## Maximum gap near the Fermi level, outward shift of the neighbours and maximum shift of a host atom of point defects in crystals that contain silicon

The maximum gap near the Fermi level, outward shift of the neighbours and maximum shift of a host atom listed here for 14 point defects in crystals that contain silicon are calculated values. We obtained them with PBE in GPAW.

```json
[
  {"crystal": "Si3GeO8", "crystal structure": "C2", "defect": "Ge-on-Si antisite (site 2 of 2), cell of 24 atoms", "max. gap near the Fermi level (eV)": 4.3, "mean outward shift of neighbours (Å)": 0.12, "max. shift of a host atom (Å)": 0.17},
  {"crystal": "Ge2SiN4", "crystal structure": "I-42d", "defect": "Si-on-Ge antisite, cell of 28 atoms", "max. gap near the Fermi level (eV)": 2.3, "mean outward shift of neighbours (Å)": -0.10, "max. shift of a host atom (Å)": 0.10},
  {"crystal": "SiC", "crystal structure": "Imm2", "defect": "C-on-Si antisite, +2.25% biaxial strain in the (110) plane, cell of 32 atoms", "max. gap near the Fermi level (eV)": 1.2, "mean outward shift of neighbours (Å)": -0.21, "max. shift of a host atom (Å)": 0.22},
  {"crystal": "SiGe3S8", "crystal structure": "C2", "defect": "S vacancy (site 3 of 4), cell of 23 atoms", "max. gap near the Fermi level (eV)": 1.1, "mean outward shift of neighbours (Å)": -0.33, "max. shift of a host atom (Å)": 0.64},
  {"crystal": "TiSiC2", "crystal structure": "R3m", "defect": "C-on-Si antisite, cell of 28 atoms", "max. gap near the Fermi level (eV)": 1.1, "mean outward shift of neighbours (Å)": -0.25, "max. shift of a host atom (Å)": 0.25},
  {"crystal": "SiGe5N8", "crystal structure": "I-4", "defect": "Ge vacancy (site 2 of 2), cell of 27 atoms", "max. gap near the Fermi level (eV)": 1.1, "mean outward shift of neighbours (Å)": 0.03, "max. shift of a host atom (Å)": 0.14},
  {"crystal": "Si5SnC6", "crystal structure": "P3m1", "defect": "C-on-Si antisite (site 3 of 5), cell of 48 atoms", "max. gap near the Fermi level (eV)": 0.8, "mean outward shift of neighbours (Å)": -0.19, "max. shift of a host atom (Å)": 0.22},
  {"crystal": "Si7Ge3", "crystal structure": "Cm", "defect": "Ge-on-Si antisite (site 7 of 7), cell of 30 atoms", "max. gap near the Fermi level (eV)": 0.6, "mean outward shift of neighbours (Å)": 0.04, "max. shift of a host atom (Å)": 0.04},
  {"crystal": "TiPtSi", "crystal structure": "half-Heusler", "defect": "Pt vacancy, cell of 23 atoms", "max. gap near the Fermi level (eV)": 0.6, "mean outward shift of neighbours (Å)": -0.14, "max. shift of a host atom (Å)": 0.28},
  {"crystal": "Si2SnC3", "crystal structure": "Cm", "defect": "C-on-Si antisite (site 3 of 4), cell of 24 atoms", "max. gap near the Fermi level (eV)": 0.5, "mean outward shift of neighbours (Å)": -0.10, "max. shift of a host atom (Å)": 0.37},
  {"crystal": "Si2Ge", "crystal structure": "C2/m", "defect": "Si-on-Ge antisite (next to 1 Ge and 3 Si), cell of 24 atoms", "max. gap near the Fermi level (eV)": 0.5, "mean outward shift of neighbours (Å)": -0.04, "max. shift of a host atom (Å)": 0.04},
  {"crystal": "SiGe", "crystal structure": "P3m1", "defect": "Ge-on-Si antisite (next to 1 Ge and 3 Si), cell of 24 atoms", "max. gap near the Fermi level (eV)": 0.5, "mean outward shift of neighbours (Å)": 0.04, "max. shift of a host atom (Å)": 0.05},
  {"crystal": "GeSiC2", "crystal structure": "R3m", "defect": "Si-on-C antisite (site 2 of 2), cell of 28 atoms", "max. gap near the Fermi level (eV)": 0.4, "mean outward shift of neighbours (Å)": 0.28, "max. shift of a host atom (Å)": 0.28},
  {"crystal": "Si5Ge", "crystal structure": "P3m1", "defect": "Si vacancy (site 9 of 10), cell of 47 atoms", "max. gap near the Fermi level (eV)": 0.4, "mean outward shift of neighbours (Å)": 0.18, "max. shift of a host atom (Å)": 0.84}
]
```

Within this set, there is no clear link between maximum shift of a host atom and maximum gap near the Fermi level.